**Crystals of space group P2_13: band gap and density**

Using VASP 6.6.1 with LDA, the band gap and density were calculated for 8 crystals of space group P2_13. The table shows the results. The mean atomic mass follows from the chemical formula alone and did not need any calculation.

| crystal | band gap (eV) | mean atomic mass (u) | density (g/cm³) |
|---|---|---|---|
| RhSn | 0.0 | 111 | 11.1 |
| CrSi | 0.0 | 40 | 5.7 |
| PtGe | 0.0 | 134 | 14.0 |
| RuSi | 0.2 | 65 | 8.4 |
| SnO2 | 2.0 | 50 | 4.4 |
| ZrSO | 2.3 | 46 | 5.1 |
| GeO2 | 3.5 | 35 | 3.8 |
| SiO2 | 5.6 | 20 | 2.3 |

For SiO2 5.6 eV, GeO2 3.5 eV, SnO2 2.0 eV, where a single element moves down its group, the band gap falls every time. A higher density mostly goes with a smaller band gap in this table. RuSi goes against this tendency. Its density is higher than that of CrSi (8.4 g/cm³ against 5.7 g/cm³), yet its band gap, 0.2 eV, is larger than the 0.0 eV of CrSi. A mean band gap of 3.3 eV is found for the 4 crystals that contain oxygen, and one of 0.1 eV for the others.